# Computed band gap, density and mean nearest-neighbour distance of crystals that contain oxygen

Using GPAW at the PBE level, we obtain the band gap, density and mean nearest-neighbour distance of 9 crystals that contain oxygen, listed in the table.

```
crystal,structure,band gap (eV),density (g/cm³),mean nearest-neighbour distance (Å)
SrZrSnPbO6,I-4,3.3,7.13,2.195
Sr2HfSnO6,Fm-3m,3.8,6.72,2.229
CsCr2O6,Fd-3m,0.0,4.62,1.979
Ba2YTaO6,Fm-3m,3.4,6.89,2.236
ScFe2RuO6,R3,0.0,5.43,1.982
BaAl2PbO6,P4/mmm,0.0,7.04,2.077
MgTi2O5,Cmcm,2.8,3.56,1.902
Ca2SnPbO6,Pmm2,0.5,5.33,2.106
Sr2VInO6,P4/mmm,0.0,5.48,2.120
```

The largest value of the density belongs to SrZrSnPbO6 (7.13 g/cm³) and the smallest to MgTi2O5 (3.56 g/cm³). Sorting by density, we find that the mean nearest-neighbour distance mostly rises along with it.

A case that does not fit is the comparison of SrZrSnPbO6 (density 7.13 g/cm³, mean nearest-neighbour distance 2.195 Å) with Ba2YTaO6 (density 6.89 g/cm³, mean nearest-neighbour distance 2.236 Å), where the higher density is accompanied by a smaller mean nearest-neighbour distance. BaAl2PbO6 and Sr2HfSnO6 also depart from the tendency. BaAl2PbO6 has the higher density of the two, at 7.04 g/cm³ against 6.72 g/cm³, yet its mean nearest-neighbour distance of 2.077 Å is smaller than the 2.229 Å of Sr2HfSnO6. Averaging over the 3 crystals that contain lead, we obtain a density of 6.50 g/cm³. The remaining crystals average 5.45 g/cm³.